Calculated values of formation energy, Young's modulus and bulk modulus are given below for 9 crystals of four elements. All were obtained with MACE-MPA-0 in MACE.

| crystal | structure | formation energy (eV/atom) | Young's modulus (GPa) | bulk modulus (GPa) |
|---|---|---|---|---|
| LaScB2Se6 | R-3 | −0.8807 | 43.2 | 50.60 |
| SnPb2TeSe2 | Immm | −0.4728 | 49.4 | 40.99 |
| In4SbAs2P | Pm | −0.1871 | 51.7 | 49.99 |
| CaZnCd2O4 | Amm2 | −1.6683 | 55.3 | 85.82 |
| NaLiIn2O2 | P4/mmm | −1.1121 | 96.7 | 68.92 |
| BaZr2SnO6 | Pmm2 | −2.9691 | 157.8 | 132.17 |
| Mg2Co3Ni3C2 | P4mm | −0.1151 | 188.8 | 159.62 |
| TiSiSn2O8 | Pm | −2.3136 | 261.6 | 196.88 |
| V2FeCo5N2 | Fmmm | −0.1920 | 327.5 | 216.76 |

Crystals with a higher bulk modulus tend to have a higher Young's modulus as well, though not without exceptions. An exception is seen for LaScB2Se6 and SnPb2TeSe2: LaScB2Se6 has the higher bulk modulus of the two (50.60 GPa against 40.99 GPa), yet its Young's modulus is lower (43.2 GPa against 49.4 GPa). Of the crystals listed, V2FeCo5N2 has the highest bulk modulus, at 216.76 GPa, and SnPb2TeSe2 the lowest, at 40.99 GPa.